Point defects in crystals that contain oxygen, calculated maximum atomic spin moment and maximum gap near the Fermi level

Below are maximum atomic spin moment and maximum gap near the Fermi level for 6 point defects in crystals that contain oxygen. These are calculated values, obtained with r2SCAN in VASP.

```
crystal  crystal structure                               defect  max. spin moment of an atom (μB)  max. gap near the Fermi level (eV)
YAl3O6                  R3                             8.33% Ge                               0.3                               3.229
HfTiO4            P2_12_12           Nb-doped, cell of 24 atoms                               0.4                               3.111
BiVO4             I4_1/amd                                25% W                               0.4                               2.702
LiNbO3                 R3c            N-doped, cell of 40 atoms                               0.6                               1.567
GeO2                  Pbcn           Co-doped, cell of 24 atoms                               3.2                               1.497
MnRh2O4             spinel  Rh-on-Mn antisite, cell of 28 atoms                               4.4                               0.785
```

YAl3O6 with 8.33% Ge has the largest maximum gap near the Fermi level in the table, at 3.229 eV. The Rh-on-Mn antisite in MnRh2O4 has the smallest, at 0.785 eV. In most cases, the crystal with the larger maximum atomic spin moment has the smaller maximum gap near the Fermi level.